Calculated surface energy and mean nearest-neighbour distance of films that contain niobium

The calculations covered 18 films that contain niobium. They were done in UPET 0.3.1 with PET-OMat-S. The table records the surface energy and mean nearest-neighbour distance for each.

```
crystal           crystal structure    film  surface energy (J/m²)  mean nearest-neighbour distance (Å)
NbW3C4(100)                    Imm2   4.4 Å                   3.36                                2.084
NbW6(110)                      C2/m   4.4 Å                   3.23                                2.534
Hf2TaNbC4(010)                 C2/m   6.4 Å                   3.12                                2.118
Nb2Cr2CN(010)                P2_1/m   7.6 Å                   2.69                                2.021
TaNbP2(100)                    Imm2  10.0 Å                   2.59                                2.492
Sc2TaNbN4(11-20)              P-6m2   4.6 Å                   2.54                                2.038
Nb2CrWN2(110)                  P4mm   4.3 Å                   1.84                                2.092
NbC(110)                zinc blende   6.8 Å                   1.81                                2.041
TiNbAl6(010)                   C2/m   7.6 Å                   1.81                                2.692
NbSiC2(11-20)                  P3m1   6.4 Å                   1.77                                1.906
NbAs(100)                    I4_1md   3.4 Å                   1.70                                2.542
Sc2Nb2AgAu(010)                  Cm   4.5 Å                   1.51                                2.803
Ti2NbN3(001)                 I4/mmm  12.9 Å                   1.16                                2.103
TaNbVC3(010)                   Imm2   6.6 Å                   1.15                                2.128
Nb3CN2(010)                    Immm   8.8 Å                   1.08                                2.144
NbS(11-20)                  WC type   8.2 Å                   1.06                                2.500
NbMnAs2(10-10)                P-3m1   6.2 Å                   0.92                                2.512
MgTaNbO6(100)               P-42_1m   7.1 Å                   0.91                                1.930
```

The mean nearest-neighbour distance ranged from 1.906 Å for NbSiC2(11-20) to 2.803 Å for Sc2Nb2AgAu(010). In these crystals, the mean nearest-neighbour distance did not follow the surface energy in any clear way. Compare NbMnAs2(10-10) with MgTaNbO6(100). Their surface energy values were close, 0.92 J/m² and 0.91 J/m². Their mean nearest-neighbour distance values, 2.512 Å and 1.930 Å, were clearly apart.